### Data set on crystals that contain selenium, with mean nearest-neighbour distance and formation energy

The table lists mean nearest-neighbour distance and formation energy for 17 crystals that contain selenium, all calculated with MACE-MPA-0 in MACE 0.3.16.

| crystal | structure | mean nearest-neighbour distance (Å) | formation energy (eV/atom) |
|---|---|---|---|
| CdSeO4 | Cmcm | 1.775 | −1.03 |
| HgSnSe2 | R-3m | 2.956 | −0.27 |
| Pb4Te2SeS | P3m1 | 2.990 | −0.37 |
| HgPbSeS | Pmm2 | 2.738 | −0.27 |
| Zn2TeSe | Amm2 | 2.561 | −0.36 |
| SnSeS | I2_12_12_1 | 2.481 | −0.32 |
| Pb2SeS | C2/m | 3.038 | −0.56 |
| Hg2PbTe2Se | Imm2 | 2.877 | −0.22 |
| Mg4Ta2Se9 | P-3c1 | 2.600 | −0.89 |
| InCoAgSe3 | Cm | 2.458 | −0.26 |
| Mg3Hg3Se4S2 | Cm | 2.561 | −0.74 |
| CaCu2SnSe4 | I-4 | 2.519 | −0.63 |
| SnPb4TeSe4 | R3m | 3.094 | −0.52 |
| Zn3CdSe2S2 | Cmm2 | 2.435 | −0.72 |
| Pb6SeS5 | P2/m | 3.013 | −0.55 |
| Cd4SeS3 | Pm-3m | 2.784 | −0.50 |
| ZnSe | NiAs type | 2.686 | −0.41 |

In mean nearest-neighbour distance, the table spanned 1.775 Å (CdSeO4) to 3.094 Å (SnPb4TeSe4). Sorting by formation energy gave no clear order in mean nearest-neighbour distance.